**Crystals of space group C2/m: calculated minimum direct gaps**

We calculated the minimum direct gaps of 11 crystals of space group C2/m with r2SCAN+rVV10, using VASP, and collect the results in the table below. Structural relaxation had been carried out separately with PBE+D3(BJ) before the properties were computed. The mean atomic mass is included for reference and is fixed by the formula, independent of the calculations.

```
crystal      mean atomic mass (u)  minimum direct gap (eV)
Bi2Sb2Te3S3                   114                    0.313
BiI                           168                    0.831
ZrHf4S10                       75                    1.199
GaAuCl4                        68                    1.672
CdHgBr4                       105                    2.430
YI3                           117                    2.878
Cd3Bi2S2Cl8                    74                    3.051
LiBiCl4                        60                    3.432
YBr3                           82                    4.117
YCl3                           49                    5.150
LiPH2O2                        12                    5.567
```

- In general, the minimum direct gap decreases as the mean atomic mass increases, so that a higher mean atomic mass mostly goes with a smaller minimum direct gap.
- Comparing YI3 and ZrHf4S10 shows a deviation from this behaviour, since YI3 combines a higher mean atomic mass (117 u against 75 u) with a minimum direct gap that is larger (2.878 eV against 1.199 eV).
- A further exception concerns YBr3 and GaAuCl4: YBr3 has the higher mean atomic mass (82 u against 68 u), yet its minimum direct gap of 4.117 eV is larger than the 1.672 eV found for GaAuCl4.
- Along the series YCl3 5.150 eV, YBr3 4.117 eV, YI3 2.878 eV, in which a single element is replaced by the next member down its group, the minimum direct gap decreases at every step.